**Table of lattice parameter a, density and minimum direct gap for crystals of space group P4mm that contain oxygen**

The table below lists lattice parameter a, density and minimum direct gap for 9 crystals of space group P4mm that contain oxygen, all calculated with LDA in ABINIT.

| crystal | a (Å) | density (g/cm³) | minimum direct gap (eV) |
|---|---|---|---|
| Ba2ZrTiO6 | 4.061 | 6.37 | 2.021 |
| CaSnO3 | 3.969 | 5.32 | 2.471 |
| ZrTiPb2O6 | 3.960 | 8.30 | 1.968 |
| Sr2ZrTiO6 | 3.954 | 5.38 | 2.319 |
| BaTiO3 | 3.930 | 6.30 | 2.112 |
| ZrTiSn2O6 | 3.896 | 6.08 | 1.641 |
| PbTiO3 | 3.859 | 8.40 | 1.889 |
| ZrTiGe2O6 | 3.816 | 5.08 | 2.370 |
| MgTiO3 | 3.657 | 3.42 | 3.171 |

- The minimum direct gap and the density mostly move in opposite directions in this table.
- Compared with ZrTiSn2O6, Ba2ZrTiO6 has a larger minimum direct gap, 2.021 eV against 1.641 eV. Even so, its density of 6.37 g/cm³ is higher than that of ZrTiSn2O6, 6.08 g/cm³.
- MgTiO3 shows the largest minimum direct gap in the table (3.171 eV), while ZrTiSn2O6 shows the smallest (1.641 eV).

Usually, volumes calculated with LDA are a little too small, so the densities are a little too high.